We calculate the effective hole mass and band gap of 12 crystals that contain selenium with PBEsol+D3, using GPAW, and collect the results in the table below. All structures come from a prior relaxation with PBEsol.

| crystal | hole mass (mₑ) | band gap (eV) |
|---|---|---|
| Zn2CdHgSe2S2 (Pm) | 0.145 | 0.39 |
| In2SeS (Pmn2_1) | 0.288 | 0.53 |
| MgZn2Se3 (P3m1) | 0.283 | 1.45 |
| Mg4TeSe3 (P3m1) | 0.466 | 1.48 |
| LiInSe2 (Pna2_1) | 0.587 | 1.65 |
| KGaSe2 (I-42d) | 0.526 | 1.76 |
| NaGaSe2 (I-42d) | 0.448 | 1.77 |
| LiGaSe2 (I-42d) | 0.414 | 2.15 |
| Be4Te3Se (P-43m) | 0.280 | 2.91 |
| Be2TeSe (P-4m2) | 0.295 | 3.26 |
| Be4TeSe3 (P-43m) | 0.316 | 3.61 |
| BeSe (zinc blende) | 0.340 | 3.70 |

LiInSe2 shows the largest effective hole mass in the table, at 0.587 mₑ, while Zn2CdHgSe2S2 has the smallest, at 0.145 mₑ. The effective hole mass does not follow the band gap in any clear way here. In most cases, the band gaps from PBEsol+D3 come out smaller than measured.